Below are 20 films with (100) faces. For each, the density of states near the Fermi level and work function were calculated with LDA, using GPAW 26.7.0. The geometries were not relaxed with the same method. They had been relaxed with r2SCAN in advance.

\begin{tabular}{lrrrr}
\hline
crystal & crystal structure & film & DOS within 0.2 eV of the Fermi level (states/eV per atom) & work function (eV) \\
\hline
Pt2SiGe(100) & Pmn2\_1 & 7.3 Å & 0.43 & 5.02 \\
CoP(100) & Pnma & 12.5 Å & 0.57 & 5.34 \\
Sc5GeTe4(100) & I4/m & 13.7 Å & 0.73 & 3.54 \\
TiTaSi4(100) & Amm2 & 8.8 Å & 0.49 & 4.76 \\
PtGe(100) & Pnma & 11.5 Å & 0.35 & 5.06 \\
Hf2TaSi2(100) & P4/mbm & 16.9 Å & 0.65 & 4.21 \\
GaSb(100) & I-4m2 & 10.9 Å & 0.37 & 4.56 \\
RuB2(100) & Pmmn & 5.7 Å & 0.37 & 5.34 \\
TiAu4(100) & I4/m & 9.7 Å & 0.63 & 5.40 \\
NiAs2(100) & Pnnm & 9.5 Å & 0.34 & 5.00 \\
ZrTiSi2Ge2(100) & C2 & 8.7 Å & 0.49 & 4.29 \\
TiNbO4(100) & Cmmm & 6.6 Å & 0.47 & 5.22 \\
Ti2Ag2SiGe(100) & Pmn2\_1 & 5.7 Å & 0.80 & 4.62 \\
GaNiIrBi(100) & Pmn2\_1 & 7.8 Å & 0.56 & 4.55 \\
CoNi2Si6(100) & I4/mmm & 7.6 Å & 0.26 & 5.12 \\
NaZnSb(100) & P4/nmm & 11.0 Å & 0.09 & 3.84 \\
PdPtSi(100) & I-4m2 & 12.1 Å & 0.32 & 5.27 \\
TlAuSe2(100) & I-4m2 & 5.5 Å & 0.74 & 5.13 \\
Ag5Au4(100) & I4/mmm & 8.6 Å & 0.30 & 4.79 \\
TiAl(100) & P4/nmm & 7.0 Å & 0.92 & 3.72 \\
\hline
\end{tabular}

The density of states near the Fermi level reaches its maximum for TiAl(100) and its minimum for NaZnSb(100). The two values are 0.92 states/eV per atom and 0.09 states/eV per atom. In this table, the density of states near the Fermi level and the work function show no clear relation. On average, the density of states near the Fermi level is 0.63 states/eV per atom for the 6 crystals that contain titanium, and 0.43 states/eV per atom for the rest.